Density of states near the Fermi level and net spin moment per atom in crystals of the CsCl type

Calculated with LDA in VASP: density of states near the Fermi level and net spin moment per atom of 18 crystals of the CsCl type. The mean atomic mass is not a calculated result. It follows from the formula.

```
crystal  DOS within 0.2 eV of the Fermi level (states/eV per atom)  mean atomic mass (u)  net moment per atom (μB)
IrRu                                                         2.179                   147                      0.00
ErCd                                                         5.352                   140                      1.16
TaCo                                                         1.461                   120                      0.00
MnAl                                                         1.088                    41                      0.87
MnRh                                                         0.789                    79                      1.97
GdZn                                                         1.055                   111                      3.67
NiPd                                                         1.629                    83                      0.00
MnAg                                                         0.907                    81                      1.93
TmCd                                                         5.297                   141                      0.61
MnNi                                                         1.084                    57                      2.05
CoSn                                                         1.072                    89                      0.18
DyY                                                          6.168                   126                      2.44
TmZn                                                         4.837                   117                      0.59
TiAu                                                         1.691                   122                      0.00
FePt                                                         1.524                   125                      1.63
CoSi                                                         0.972                    44                      0.10
TmHg                                                         5.284                   185                      0.61
CoW                                                          1.769                   121                      0.00
```

The table shows a tendency: a higher density of states near the Fermi level goes mostly with a higher mean atomic mass. Against the trend, MnAl has a higher density of states near the Fermi level than MnAg, 1.088 states/eV per atom against 0.907 states/eV per atom, and a mean atomic mass that is lower, 41 u against 81 u. Of the crystals listed, 3 contain thulium. For them the density of states near the Fermi level averages 5.139 states/eV per atom. The remaining crystals average 1.916 states/eV per atom. Only one element changes in the series TmZn 4.837 states/eV per atom, TmCd 5.297 states/eV per atom, TmHg 5.284 states/eV per atom. The density of states near the Fermi level does not move in one direction down the group.